# Computed defect formation energy, maximum shift of a host atom, outward shift of the neighbours and gap between filled and empty levels for point defects in crystals that contain lithium

The table lists defect formation energy, maximum shift of a host atom, outward shift of the neighbours and gap between filled and empty levels for 14 point defects in crystals that contain lithium. All values were calculated with r2SCAN in the unnamed plane-wave code.

| crystal | crystal structure | defect | defect formation energy (eV) | max. shift of a host atom (Å) | mean outward shift of neighbours (Å) | gap between filled and empty levels (eV) |
|---|---|---|---|---|---|---|
| Li2In2SeS3 | C2 | Se-on-S antisite (site 2 of 2), cell of 48 atoms | 0.2 | 0.137 | 0.09 | 2.49 |
| LiH | rock salt | H vacancy, cell of 53 atoms | 0.6 | 0.050 | 0.05 | 1.11 |
| NaLiNb2O6 | R3 | Nb-on-Na antisite, cell of 40 atoms | 2.3 | 0.382 | -0.18 | 0.00 |
| LiNbO3 | R3c | Nb-on-Li antisite, cell of 40 atoms | 2.5 | 0.162 | 0.03 | 0.45 |
| LiHO | – | H vacancy, sheet, cell of 23 atoms | 3.0 | 0.142 | 0.14 | 1.97 |
| LiAlCo4Se8 | F-43m | Se vacancy (next to 1 Al and 3 Co), cell of 27 atoms | 3.3 | 0.185 | -0.01 | 0.29 |
| Li6BrClO2 | P4/mmm | Br vacancy, cell of 39 atoms | 4.3 | 0.051 | -0.04 | 0.74 |
| LiBr | rock salt | Br vacancy, cell of 53 atoms | 4.6 | 0.052 | -0.05 | 0.85 |
| Cs2LiYCl6 | Fm-3m | Cl vacancy, cell of 29 atoms | 4.8 | 0.188 | 0.06 | 1.01 |
| Li2ZrTeO6 | R3 | Li vacancy (site 1 of 2), cell of 39 atoms | 5.5 | 0.129 | 0.12 | 0.00 |
| NaLiTaNbO6 | R3 | Li vacancy, cell of 39 atoms | 5.9 | 0.136 | 0.09 | 0.00 |
| LiF | rock salt | Li vacancy, cell of 31 atoms | 7.4 | 0.087 | 0.09 | 0.00 |
| BaLiF3 | cubic perovskite | Ba vacancy, cell of 39 atoms | 14.2 | 0.122 | 0.12 | 0.00 |
| Li2TaNbO6 | R3 | Nb vacancy, cell of 39 atoms | 18.4 | 0.679 | 0.25 | 0.00 |

The maximum shift of a host atom is largest for the Nb vacancy in Li2TaNbO6 (0.679 Å) and smallest for the H vacancy in LiH (0.050 Å). No clear link between gap between filled and empty levels and maximum shift of a host atom appears in these data. Averaged over the 4 crystals that contain niobium, the maximum shift of a host atom is 0.340 Å. For the others it is 0.114 Å. Each defect is neutral. Its energy assumes atoms are exchanged with the pure elements.